# Results for films with (110) faces, surface energy and mean nearest-neighbour distance

I calculated the surface energy and mean nearest-neighbour distance of 8 films with (110) faces with PET-MAD-S 1.6+D3(BJ) in UPET 0.3.1. The results are in the table.

| crystal | crystal structure | film | surface energy (J/m²) | mean nearest-neighbour distance (Å) |
|---|---|---|---|---|
| SrO(110) | rock salt | 7.2 Å | 1.436 | 2.38 |
| BaSrCl2F2(110) | Imma | 6.5 Å | 0.643 | 2.61 |
| CuI(110) | zinc blende | 6.3 Å | 0.247 | 2.53 |
| Ba2MgSO6(110) | Fm-3m | 5.5 Å | 1.448 | 1.91 |
| ScAlN2(110) | P4/mmm | 8.6 Å | 1.574 | 2.06 |
| SrB6(110) | Pm-3m | 5.9 Å | 3.483 | 1.84 |
| Ba2S3(110) | I4_1md | 8.6 Å | 0.597 | 2.66 |
| CaSeO3(110) | Pnma | 7.8 Å | 0.692 | 1.81 |

The mean nearest-neighbour distance ranges from 1.81 Å for CaSeO3(110) to 2.66 Å for Ba2S3(110). There is a tendency for the surface energy to be lower in crystals whose mean nearest-neighbour distance is larger.

ScAlN2(110) and CaSeO3(110) go against this. The mean nearest-neighbour distance of ScAlN2(110) is larger (2.06 Å against 1.81 Å), but its surface energy is higher (1.574 J/m² against 0.692 J/m²). For SrB6(110) and CaSeO3(110), the mean nearest-neighbour distance hardly differs (1.84 Å, 1.81 Å), while the surface energy does (3.483 J/m², 0.692 J/m²).